### Results for point defects in crystals that contain silicon: maximum shift of a host atom and density of states near the Fermi level

We calculated the maximum shift of a host atom and density of states near the Fermi level of 9 point defects in crystals that contain silicon. The calculations used PBEsol and were run in the unnamed code.

| crystal | crystal structure | defect | max. shift of a host atom (Å) | DOS within 0.4 eV of the Fermi level (states/eV per atom) |
|---|---|---|---|---|
| Si4GeC3 | P-4m2 | F interstitial, cell of 33 atoms | 1.60 | 0.162 |
| Si5C3 | P3m1 | Li interstitial, cell of 33 atoms | 0.45 | 0.174 |
| Cu2SiTe3 | Imm2 | Si-on-Te antisite (next to 2 Cu and 2 Si), cell of 30 atoms | 0.27 | 0.288 |
| Ti2SiGe | P2/m | Ge-on-Ti antisite, +1.5% biaxial strain in the (001) plane, cell of 24 atoms | 0.26 | 0.612 |
| ThRhSi3 | I4mm | Si vacancy (5-fold site), cell of 24 atoms | 0.18 | 0.434 |
| Mo3Si5Ge | Fmm2 | Si vacancy (next to 3 Ge, 5 Mo and 2 Si), cell of 26 atoms | 0.17 | 0.405 |
| CrSi | P2_13 | Si-on-Cr antisite, cell of 32 atoms | 0.16 | 0.919 |
| CoNi4Si10 | Immm | Ni vacancy (site 1 of 2), cell of 29 atoms | 0.14 | 0.264 |
| Mn3Ni2Si | Fd-3m | Ni vacancy, cell of 23 atoms | 0.11 | 0.831 |

Of all crystals in the table, the F interstitial in Si4GeC3 has the largest maximum shift of a host atom and the Ni vacancy in Mn3Ni2Si the smallest. In general, a larger maximum shift of a host atom goes with a lower density of states near the Fermi level.

The Ge-on-Ti antisite in Ti2SiGe and the Ni vacancy in CoNi4Si10 go against this. The Ge-on-Ti antisite in Ti2SiGe has a larger maximum shift of a host atom (0.26 Å against 0.14 Å), yet its density of states near the Fermi level is higher (0.612 states/eV per atom against 0.264 states/eV per atom). The 3 crystals that contain germanium have a mean maximum shift of a host atom of 0.68 Å. The others have a mean of 0.22 Å.